**Point defects in crystals that contain selenium and their density of states near the Fermi level, distance to the site's neighbours and change in volume per atom**

The table below lists density of states near the Fermi level, distance to the site's neighbours and change in volume per atom for 13 point defects in crystals that contain selenium. All values were calculated with rev-vdW-DF2 in VASP.

| crystal | crystal structure | defect | DOS within 0.4 eV of the Fermi level (states/eV per atom) | mean distance to neighbours (Å) | change in volume (%) |
|---|---|---|---|---|---|
| HfTiSe2S2 | P2/m | In-doped, cell of 24 atoms | 0.3 | 2.6862 | 2.01 |
| PtSe2 | CdI2 type | Sn-doped, cell of 27 atoms | 0.3 | 2.6837 | 0.61 |
| NbSe2 | P-6m2 | Cl-doped, cell of 36 atoms | 0.7 | 2.5568 | -0.13 |
| TiTeSe | P-6m2 | 25% Nb | 0.8 | 2.6337 | -0.18 |
| Hf4TeSe7 | P3m1 | 4.76% Cl | 0.2 | 2.6771 | -0.51 |
| NbWSe2S2 | P-6m2 | P-doped, cell of 24 atoms | 0.5 | 2.4532 | -0.53 |
| HfMoTeSe3 | P3m1 | V-doped, cell of 24 atoms | 0.6 | 2.5337 | -0.57 |
| TiMoSe4 | P-6m2 | V-doped, cell of 24 atoms | 0.5 | 2.5088 | -0.58 |
| TiMoSe2S2 | P3m1 | P-doped, cell of 24 atoms | 0.3 | 2.4361 | -1.35 |
| Pt2TeSeS2 | P3m1 | P-doped, cell of 24 atoms | 0.2 | 2.4304 | -1.41 |
| ZrPtSe2S2 | P3m1 | Ta-doped, cell of 24 atoms | 0.2 | 2.5544 | -1.57 |
| ZrHfTeSe3 | P3m1 | As-doped, cell of 24 atoms | 0.2 | 2.6735 | -1.93 |
| PtSeS | P3m1 | 25% N | 0.3 | 2.2516 | -6.02 |

Crystals with a larger distance to the site's neighbours mostly have a larger change in volume per atom as well. It is a tendency, not a strict rule. Compare As-doped ZrHfTeSe3 with P-doped NbWSe2S2. As-doped ZrHfTeSe3 has the larger distance to the site's neighbours of the two, 2.6735 Å against 2.4532 Å. Its change in volume per atom is still smaller, -1.93 % against -0.53 %.

Split the table by whether the crystals contain hafnium. The 4 that do average 2.6426 Å in distance to the site's neighbours, the others 2.5010 Å. Similar distance to the site's neighbours doesn't mean similar change in volume per atom here. In-doped HfTiSe2S2 and As-doped ZrHfTeSe3 have 2.6862 Å and 2.6735 Å for the first, and 2.01 % and -1.93 % for the second. The distance to the site's neighbours of In-doped HfTiSe2S2 is the largest here, 2.6862 Å. The distance to the site's neighbours of PtSeS with 25% N is the smallest, 2.2516 Å.